## Calculated volume per atom and product of resistivity and mean free path of crystals of three elements

The table below listed the volume per atom and product of resistivity and mean free path of 7 crystals of three elements, all calculated with PBEsol in VASP.

```
crystal            volume per atom (Å³)  resistivity × mean free path (×10⁻¹⁶ Ω m²)
BaRh2As2 (I4/mmm)                  20.7                                      14.393
Al3Co2Ru (P-3m1)                   11.9                                      13.428
HfTaN2 (R3m)                       13.7                                      11.287
Cu2AgIr (C2/m)                     13.6                                       9.697
InAg2Au (P-3m1)                    18.2                                       9.509
TiNbMo2 (Imm2)                     15.9                                       7.540
CoRu2Mo (P-6m2)                    13.2                                       5.768
```

Knowing the volume per atom of a crystal in this set did not tell us much about its product of resistivity and mean free path. In this set, the volume per atom ranged from 11.9 Å³ for Al3Co2Ru to 20.7 Å³ for BaRh2As2.